The table lists Young's modulus, maximum zone-centre phonon frequency without LO shift, elastic constant C12 and minimum optical phonon frequency for 8 crystals of four elements, calculated with CHGNet 0.3.0+D3(BJ) in the chgnet package.

| crystal | Young's modulus (GPa) | max. phonon at Γ, no LO shift (cm⁻¹) | C12 (GPa) | min. optical phonon at Γ (cm⁻¹) |
|---|---|---|---|---|
| Sc3In3WO12 (R3) | 137 | 766 | 128 | 91.3 |
| Li2TaAsO6 (R3) | 94 | 741 | 103 | 91.5 |
| Li2TaSbO6 (R3) | 44 | 680 | 81 | 95.0 |
| MgZnSeS (P3m1) | 29 | 307 | 51 | 54.4 |
| ZnCdSeS (P3m1) | 39 | 262 | 44 | 54.4 |
| KMnTlF4 (I4mm) | 36 | 349 | 28 | 52.4 |
| RbKMnF4 (I4mm) | 42 | 360 | 24 | 69.4 |
| CsKMnF4 (I4mm) | 37 | 342 | 24 | 53.2 |

As a rule, though not without exceptions, a crystal with a higher elastic constant C12 also has a higher minimum optical phonon frequency. The comparison between Sc3In3WO12 and Li2TaSbO6 breaks the pattern. The elastic constant C12 is 128 GPa for Sc3In3WO12 and 81 GPa for Li2TaSbO6, but the minimum optical phonon frequency of Sc3In3WO12, 91.3 cm⁻¹, is lower than the 95.0 cm⁻¹ found for Li2TaSbO6. Of the entries, 3 contain oxygen. Their elastic constant C12 averages 104 GPa, that of the others 34 GPa.

Calculations like these leave open whether each crystal can be made. A few have never existed outside of paper.